Effective electron mass, minimum direct gap and mean nearest-neighbour distance across crystals that contain bismuth

What follows is a table of 7 crystals that contain bismuth. The effective electron mass, minimum direct gap and mean nearest-neighbour distance in it were calculated at the MS2 level with VASP. Unlike the other columns, the mean atomic mass is simply worked out from the formula. Bear in mind that some of these crystals exist only on paper, and calculations of this kind cannot tell whether all of them can be made.

\begin{tabular}{lrrrrr}
\hline
crystal & structure & mean atomic mass (u) & electron mass (mₑ) & minimum direct gap (eV) & mean nearest-neighbour distance (Å) \\
\hline
CuBiF4 & R-3m & 58.1 & 0.931 & 0.85 & 2.296 \\
CuBiCl4 & R-3m & 69.1 & 0.905 & 0.97 & 2.420 \\
NbPb2BiO6 & Pmm2 & 81.2 & 0.575 & 1.69 & 2.089 \\
SrBi2O6 & P-31m & 66.8 & 0.390 & 1.77 & 2.173 \\
CsBiS2 & R-3m & 101.5 & 0.260 & 1.90 & 3.013 \\
Sc2AlBiO6 & R3 & 42.2 & 0.835 & 2.78 & 2.006 \\
Cs2AgBiCl6 & Fm-3m & 79.5 & 0.378 & 2.94 & 2.922 \\
\hline
\end{tabular}

Of all the entries, CuBiF4 has the smallest minimum direct gap (0.85 eV), while Cs2AgBiCl6 has the largest (2.94 eV). Looking down the columns, crystals with a larger minimum direct gap usually show a smaller effective electron mass. Compare Sc2AlBiO6 with SrBi2O6. Although Sc2AlBiO6 has the larger minimum direct gap, 2.78 eV against 1.77 eV, its effective electron mass of 0.835 mₑ is larger than that of SrBi2O6, 0.390 mₑ.